**Calculated electron affinity, band gap and ionisation energy for films that contain oxygen**

The table lists the electron affinity, band gap and ionisation energy of 10 films that contain oxygen, calculated with PBE+D3(BJ) in SIESTA. The calculations used crystal structures that had been relaxed beforehand with PBE.

```
crystal           crystal structure    film  electron affinity (eV)  band gap (eV)  ionisation energy (eV)
LaLuO3(001)                    Pnma   8.7 Å                   1.679           3.30                    4.98
Mg3ZnO4(110)                 P4/mmm   8.5 Å                   2.258           2.58                    4.84
LaAgO2(11-20)              P6_3/mmc   7.7 Å                   1.567           2.54                    4.11
GeO2(100)                    rutile   4.5 Å                   5.949           2.44                    8.39
MgZnO2(100)                  Pmn2_1   5.0 Å                   3.184           2.34                    5.52
MgGeO3(001)                    C2/c  10.3 Å                   4.372           2.09                    6.46
Ga2O3(110)                     C2/m   9.0 Å                   4.953           1.81                    6.77
SiGeN2O(010)                     Cm   6.0 Å                   4.754           1.68                    6.44
K4I2O(100)                   I4/mmm   8.0 Å                   1.422           1.13                    2.56
AlGaCu2O4(11-20)              P-3m1   7.4 Å                   3.882           0.97                    4.85
```

The band gap of LaLuO3(001), 3.30 eV, is the largest value in the table, and that of AlGaCu2O4(11-20), 0.97 eV, is the smallest. No clear connection between the band gap and the electron affinity can be seen in this table.